Crystals that contain titanium: electron mean free path at 300 K, density and density of states near the Fermi level

Calculations with r2SCAN in the unnamed plane-wave code gave the electron mean free path at 300 K, density and density of states near the Fermi level shown here. The set covers 9 crystals that contain titanium. These results say nothing about whether each crystal can be made. Some of the crystals are only known on paper.

```
crystal            electron mean free path at 300 K (nm)  density (g/cm³)  DOS within 0.2 eV of the Fermi level (states/eV per atom)
TiV2N (P4/nmm)                                      3.04              5.9                                                        0.7
Ti3Si (Pmmn)                                        3.29              4.6                                                        0.7
TiV2C (Cmcm)                                        3.27              5.9                                                        0.7
Ti4CN2 (I4/mmm)                                     2.94              5.0                                                        0.6
TiAl3Ni2 (P4/mmm)                                   9.96              5.2                                                        0.5
HfTi2N3 (P-3m1)                                     3.63              8.5                                                        0.4
TiVSi2Ge2 (F222)                                   13.68              5.9                                                        0.3
TiTaCN (P3m1)                                       8.02             10.2                                                        0.2
ZrTiWSi6 (P2)                                      13.86              6.2                                                        0.2
```

Of all entries, ZrTiWSi6 shows the longest electron mean free path at 300 K, 13.86 nm. At the other end is Ti4CN2, with 2.94 nm. A longer electron mean free path at 300 K usually goes with a lower density of states near the Fermi level in this table. The trend fails for Ti3Si against Ti4CN2. Electron mean free path at 300 K: 3.29 nm and 2.94 nm. Density of states near the Fermi level: 0.7 states/eV per atom and 0.6 states/eV per atom. The density of states near the Fermi level of Ti3Si is higher despite the longer electron mean free path at 300 K. The 3 crystals that contain silicon have a mean electron mean free path at 300 K of 10.28 nm. The rest average 5.14 nm.